Point defects in crystals that contain zirconium and their calculated substitution energy and density of states near the Fermi level

The table below lists the substitution energy and density of states near the Fermi level of 8 point defects in crystals that contain zirconium, calculated at the r2SCAN+D3(BJ) level with VASP.

```
crystal     crystal structure                      defect  substitution energy (eV)  DOS within 0.4 eV of the Fermi level (states/eV per atom)
ZrTe2               CdI2 type  Hf-doped, cell of 27 atoms                      0.23                                                      0.243
ZrTiSe2S2                  Pm  As-doped, cell of 24 atoms                      2.53                                                      0.185
Zr2TiSe6                 C2/m  La-doped, cell of 27 atoms                      0.43                                                      0.246
ZrTiTeSe3                  Pm  Hf-doped, cell of 24 atoms                     −0.77                                                      0.250
ZrTiSe4                  P2/m  As-doped, cell of 24 atoms                      1.94                                                      0.215
Zr3Te2                 I4/mmm   I-doped, cell of 25 atoms                      0.41                                                      0.571
ZrHfTeSe3                P3m1  Bi-doped, cell of 24 atoms                      1.73                                                      0.219
ZrHfTa2Te8               P2/m  Nb-doped, cell of 24 atoms                     −0.36                                                      0.432
```

Of all entries, As-doped ZrTiSe2S2 shows the highest substitution energy, 2.53 eV, and Hf-doped ZrTiTeSe3 the lowest, −0.77 eV. A lower substitution energy is mostly found in crystals whose density of states near the Fermi level is higher. Not all pairs follow the trend. For I-doped Zr3Te2, the density of states near the Fermi level is higher than for Hf-doped ZrTiTeSe3 (0.571 states/eV per atom against 0.250 states/eV per atom), while the substitution energy of I-doped Zr3Te2 (0.41 eV) is higher than that of Hf-doped ZrTiTeSe3 (−0.77 eV). The 5 crystals that contain tellurium have a mean substitution energy of 0.25 eV, while the remaining ones average 1.63 eV.